Calculated density, volume per atom and degree of spin polarisation near the Fermi level for crystals that contain molybdenum

This brief covers 8 crystals that contain molybdenum. Their density, volume per atom and degree of spin polarisation near the Fermi level were calculated with PBE, run in VASP.

| crystal | structure | density (g/cm³) | volume per atom (Å³) | degree of spin polarisation (%) |
|---|---|---|---|---|
| MnMo3N4 | P2/m | 8.58 | 9.65 | 0.0 |
| Ta2MoN3 | P-62m | 12.19 | 11.35 | 28.0 |
| Co3Mo | Cu3Au type | 9.82 | 11.54 | 10.9 |
| NbCo6Mo | P4/mmm | 9.58 | 11.75 | 6.0 |
| FeMoGe2 | P2_1 | 8.48 | 14.54 | 36.3 |
| MoP | zinc blende | 5.30 | 19.88 | 37.2 |
| KMoAsCl2 | P-6m2 | 3.38 | 27.57 | 15.8 |
| Rb2MoCl6 | Fm-3m | 2.97 | 29.83 | 100.0 |

Of all the entries, Rb2MoCl6 has the highest degree of spin polarisation near the Fermi level, at 100.0 %. The lowest degree of spin polarisation near the Fermi level, 0.0 %, is found for MnMo3N4. Where the degree of spin polarisation near the Fermi level is higher, the volume per atom is mostly larger too. Compare Ta2MoN3 with NbCo6Mo: the degree of spin polarisation near the Fermi level is 28.0 % against 6.0 %, so higher for Ta2MoN3, while the volume per atom of Ta2MoN3 is smaller, 11.35 Å³ against 11.75 Å³.